In this section we turn to 9 crystals of space group P3m1, whose density of states near the Fermi level and net spin moment per atom were calculated with PBEsol using Quantum ESPRESSO and are set out in the table below. It should be said that the structures were not relaxed in these calculations but had been relaxed beforehand with PBE. Of the quantities in the table, only the mean atomic mass is not a calculated result, being given by the formula of each crystal.

```
crystal	DOS within 0.2 eV of the Fermi level (states/eV per atom)	mean atomic mass (u)	net moment per atom (μB)
Co7Ir3	1.11	98.92	1.315
HfCr2CN2	0.55	53.75	0.743
CoNiRu	1.40	72.90	0.715
NiPd	1.71	82.56	0.527
NiPt	1.62	126.89	0.507
HfTiCrN3	0.41	53.40	0.332
CrW3N4	0.55	82.44	0.238
YScTi2O6	0.45	32.56	0.191
NiCu	1.04	61.12	0.172
```

Comparing the mean atomic mass with the density of states near the Fermi level, one finds that the two mostly rise together, a higher mean atomic mass going with a higher density of states near the Fermi level in most of the table. The tendency does not hold everywhere. Compared with NiCu, CrW3N4 has the higher mean atomic mass (82.44 u against 61.12 u) but a density of states near the Fermi level that is lower, 0.55 states/eV per atom against 1.04 states/eV per atom.